# Overview of Young's modulus, Debye temperature, mean nearest-neighbour distance and longitudinal speed of sound in crystals of three elements

We ran PET-OMat-S calculations in UPET 0.3.1 for 9 crystals of three elements, and the table shows the resulting Young's modulus, Debye temperature, mean nearest-neighbour distance and longitudinal speed of sound.

| crystal | Young's modulus (GPa) | elastic Debye temperature (K) | mean nearest-neighbour distance (Å) | longitudinal speed of sound (km/s) |
|---|---|---|---|---|
| NbCoSi (P-62m) | 237.71 | 491.97 | 2.451 | 6.6 |
| TaAgO3 (cubic perovskite) | 218.83 | 438.85 | 2.164 | 6.0 |
| CoPdSi2 (P2_1) | 145.41 | 387.63 | 2.400 | 5.9 |
| ThNi2Si2 (I4/mmm) | 187.35 | 386.58 | 2.501 | 5.4 |
| FeTeSe (Pmn2_1) | 183.59 | 386.04 | 2.446 | 5.3 |
| Ru3WGe4 (R3) | 184.07 | 343.68 | 2.457 | 5.0 |
| GaIn2As3 (I-4m2) | 70.14 | 251.16 | 2.598 | 4.1 |
| CoPtTe2 (P-3m1) | 70.13 | 191.50 | 2.680 | 3.6 |
| BaZn3Ga (I4mm) | 47.88 | 206.98 | 2.803 | 3.4 |

There is a general trend in the table for the mean nearest-neighbour distance to be smaller where the longitudinal speed of sound is higher. The trend does not hold for NbCoSi and CoPdSi2. NbCoSi has a higher longitudinal speed of sound than CoPdSi2 (6.6 km/s and 5.9 km/s). Its mean nearest-neighbour distance of 2.451 Å is still larger than the 2.400 Å of CoPdSi2. The largest mean nearest-neighbour distance in this set belongs to BaZn3Ga (2.803 Å). The smallest belongs to TaAgO3 (2.164 Å).